### Calculated outward shift of the neighbours and defect formation energy of point defects in crystals that contain tellurium

Calculated values of the outward shift of the neighbours and defect formation energy are reported here for 16 point defects in crystals that contain tellurium. All calculations were carried out in UPET at the PET-MAD-S 1.6 level.

| crystal | crystal structure | defect | mean outward shift of neighbours (Å) | defect formation energy (eV) |
|---|---|---|---|---|
| InAgTeSe | I2_12_12_1 | In vacancy, cell of 31 atoms | -0.310 | 3.06 |
| HgCdTe2 | R3m | Hg vacancy (site 2 of 2), cell of 31 atoms | -0.259 | 1.55 |
| Zn5TeSe3S | Imm2 | Zn vacancy (site 2 of 5), cell of 29 atoms | -0.227 | 2.61 |
| Zn2TeS | R3m | S-on-Te antisite, cell of 28 atoms | -0.210 | -0.97 |
| GeSb2Te3Se | – | Se vacancy, sheet, cell of 27 atoms | -0.148 | 1.47 |
| BiSbTe3 | – | Sb-on-Te antisite (next to 3 Bi and 3 Sb), sheet, cell of 20 atoms | -0.108 | 1.23 |
| Zn4Te2SeS | P-42m | S-on-Se antisite, cell of 32 atoms | -0.087 | -0.13 |
| Ti5Te4 | I4/m | Ti vacancy (12-fold site), cell of 26 atoms | -0.021 | 1.58 |
| RhTe2 | Pa-3 | Te vacancy, cell of 23 atoms | 0.020 | 1.38 |
| CdPb3Te2Se2 | R-3m | Pb-on-Cd antisite, cell of 32 atoms | 0.121 | -0.07 |
| ZrTiPTe2 | – | Te vacancy (next to 1 Ti and 2 Zr), sheet, cell of 19 atoms | 0.172 | 2.16 |
| Mg4CdTe4Se | R-3m | Te vacancy (next to 3 Cd and 3 Mg), cell of 29 atoms | 0.221 | 2.24 |
| PdTe | P4_2/m | Te-on-Pd antisite (site 2 of 3), cell of 32 atoms | 0.297 | 0.64 |
| HfSnTe4 | Imma | Te vacancy (next to 1 Hf and 2 Sn), cell of 23 atoms | 0.301 | 0.53 |
| HfTeS | – | S vacancy, sheet, cell of 35 atoms | 0.427 | 3.97 |
| Be2Cd2TeS3 | P3m1 | S vacancy (next to 1 Be), cell of 31 atoms | 0.913 | 1.94 |

The outward shift of the neighbours ranges from -0.310 Å for the In vacancy in InAgTeSe to 0.913 Å for the S vacancy in Be2Cd2TeS3. No clear relation between the defect formation energy and the outward shift of the neighbours is seen in this table. Among the crystals, 3 contain zinc. Their mean outward shift of the neighbours is -0.175 Å, against 0.125 Å for the remainder. Only neutral defects are treated, and the energies are stated for exchange of atoms with the pure elements.